Calculations with r2SCAN in VASP provide the formation energy and mean nearest-neighbour distance of the 9 crystals that contain tin compiled below.

<table>
<tr><th>crystal</th><th>formation energy (eV/atom)</th><th>mean nearest-neighbour distance (Å)</th></tr>
<tr><td>Sn4C3O (R-3m)</td><td>0.701</td><td>2.3576</td></tr>
<tr><td>SiSn (rock salt)</td><td>0.442</td><td>2.8085</td></tr>
<tr><td>Si3Sn5 (P3m1)</td><td>0.206</td><td>2.6311</td></tr>
<tr><td>InSn (NiAs type)</td><td>0.111</td><td>3.0829</td></tr>
<tr><td>Hf3SnS8 (P2)</td><td>-1.369</td><td>2.5095</td></tr>
<tr><td>SnO2 (Fddd)</td><td>-1.389</td><td>1.9244</td></tr>
<tr><td>Mg2ZrSnO6 (Fm-3m)</td><td>-2.251</td><td>2.1726</td></tr>
<tr><td>CaSnO3 (R3m)</td><td>-2.406</td><td>2.0970</td></tr>
<tr><td>BaTi2SnO6 (P4/mmm)</td><td>-2.909</td><td>2.1304</td></tr>
</table>

With 0.701 eV/atom, Sn4C3O shows the highest formation energy of the crystals listed, whereas BaTi2SnO6 shows the lowest formation energy, -2.909 eV/atom. For the majority of entries, a higher formation energy is accompanied by a larger mean nearest-neighbour distance. Comparing Sn4C3O with InSn gives a counterexample. The formation energy of Sn4C3O (0.701 eV/atom) exceeds that of InSn (0.111 eV/atom), while the mean nearest-neighbour distance of Sn4C3O (2.3576 Å) is smaller than that of InSn (3.0829 Å). SnO2 and BaTi2SnO6 do not follow the tendency either. The formation energy of SnO2 (-1.389 eV/atom) is higher than that of BaTi2SnO6 (-2.909 eV/atom), and the mean nearest-neighbour distance of SnO2 (1.9244 Å) is nevertheless smaller than that of BaTi2SnO6 (2.1304 Å). For the 5 crystals that contain oxygen, the formation energy averages -1.651 eV/atom. The other crystals average -0.152 eV/atom.